We report the ionisation energy, electron affinity and band gap of 12 films with (110) faces. Each value was calculated with WC, as implemented in GPAW. The geometries entering these calculations had been relaxed with PBE.

| crystal | crystal structure | film | ionisation energy (eV) | electron affinity (eV) | band gap (eV) |
|---|---|---|---|---|---|
| SnS2(110) | Fd-3m | 7.9 Å | 6.0 | 5.1 | 0.9 |
| BP(110) | zinc blende | 8.0 Å | 5.5 | 5.0 | 0.6 |
| SiO2(110) | C222_1 | 13.2 Å | 6.5 | 4.9 | 1.6 |
| CdSe(110) | zinc blende | 13.2 Å | 5.7 | 4.7 | 1.1 |
| GaN(110) | zinc blende | 11.3 Å | 5.8 | 4.4 | 1.5 |
| GaAs(110) | zinc blende | 16.3 Å | 4.8 | 4.1 | 0.7 |
| GaP(110) | zinc blende | 7.8 Å | 5.4 | 4.1 | 1.3 |
| InAs(110) | zinc blende | 4.4 Å | 5.1 | 3.5 | 1.5 |
| PbS(110) | rock salt | 8.5 Å | 4.6 | 3.2 | 1.3 |
| ZnTe(110) | zinc blende | 4.4 Å | 5.4 | 3.0 | 2.4 |
| ZrHfO4(110) | I4_1/a | 7.2 Å | 6.0 | 2.4 | 3.6 |
| K2BrCl(110) | P4/mmm | 13.1 Å | 6.1 | 1.5 | 4.6 |

The electron affinity is largest for SnS2(110) (5.1 eV) and smallest for K2BrCl(110) (1.5 eV). Where the band gap is larger, the electron affinity is usually smaller. Compared with GaAs(110), SiO2(110) has a larger band gap (1.6 eV against 0.7 eV) but a larger electron affinity (4.9 eV against 4.1 eV), contrary to the trend. A further exception involves GaN(110) and PbS(110): GaN(110) has the larger band gap (1.5 eV against 1.3 eV for PbS(110)), while its electron affinity (4.4 eV) is larger than that of PbS(110) (3.2 eV).